We calculated the minimum direct gaps of 13 crystals that contain copper using r2SCAN as implemented in VASP 6.6.1. The table below collects the values. The structures used here had first been relaxed with PBEsol. The column of mean atomic masses derived from the formulas, not from the calculations.

```
crystal             minimum direct gap (eV)  mean atomic mass (u)
Cu2ZnSnS4 (I-42m)                       0.3                    55
Ga2CuAuO4 (P-6m2)                       1.8                    58
LuCuBrN (P3m1)                          2.3                    83
CuScO2 (R-3m)                           2.5                    35
MgCu2SnS4 (I-4)                         0.6                    50
CdCu2SnS4 (I-4)                         0.2                    61
CuAgB2H8 (P3m1)                         2.8                    17
Cs2InCuCl6 (P-3m1)                      1.4                    66
CuBO2 (I-42d)                           1.3                    27
Al2CuAgSe4 (I-4)                        1.5                    68
NaCuO (I4/mmm)                          1.7                    34
Cs6CuAuO2 (P-6m2)                       1.8                   109
GaCuSeS (Cc)                            0.8                    61
```

There was no obvious pattern connecting the mean atomic mass to the minimum direct gap in this set.